**Calculated maximum zone-centre phonon frequency without LO shift, density and mean nearest-neighbour distance for crystals that contain boron**

The table below lists the maximum zone-centre phonon frequency without LO shift, density and mean nearest-neighbour distance of 13 crystals that contain boron, all calculated with LDA in SIESTA.

```
crystal  structure  max. phonon at Γ, no LO shift (cm⁻¹)  density (g/cm³)  mean nearest-neighbour distance (Å)
ZrB      rock salt                                   458             6.00                               2.4169
AlBSb2        P3m1                                   555             5.06                               2.3803
TlBAsP         R3m                                   724             6.82                               2.1459
NiB      CsCl type                                   349             7.62                               2.1428
InBAsP         R3m                                   729             5.07                               2.1367
HfB2        P6/mmm                                   849            11.61                               2.0224
BAs          P-6m2                                   839             4.02                               1.9460
MnB2        P6/mmm                                   928             5.89                               1.8808
BSbN2        P-3m1                                   747             5.01                               1.8425
InBPN         P3m1                                   953             5.22                               1.8129
B2AsN        P-6m2                                  1228             3.63                               1.7503
GaBN2         P3m1                                  1078             5.34                               1.6473
BSbO4     I4_1/amd                                   979             5.94                               1.5757
```

The mean nearest-neighbour distance ranges from 1.5757 Å for BSbO4 up to 2.4169 Å for ZrB. There is a general tendency for the mean nearest-neighbour distance to be smaller where the maximum zone-centre phonon frequency without LO shift is higher, with some exceptions. AlBSb2 doesn't fit that tendency. Its maximum zone-centre phonon frequency without LO shift is higher than that of NiB (555 cm⁻¹ against 349 cm⁻¹), yet its mean nearest-neighbour distance is larger (2.3803 Å against 2.1428 Å). Likewise for HfB2 and BSbN2, the maximum zone-centre phonon frequency without LO shift is higher for HfB2 (849 cm⁻¹, compared with 747 cm⁻¹ for BSbN2), and still the mean nearest-neighbour distance of HfB2 is larger (2.0224 Å, compared with 1.8425 Å).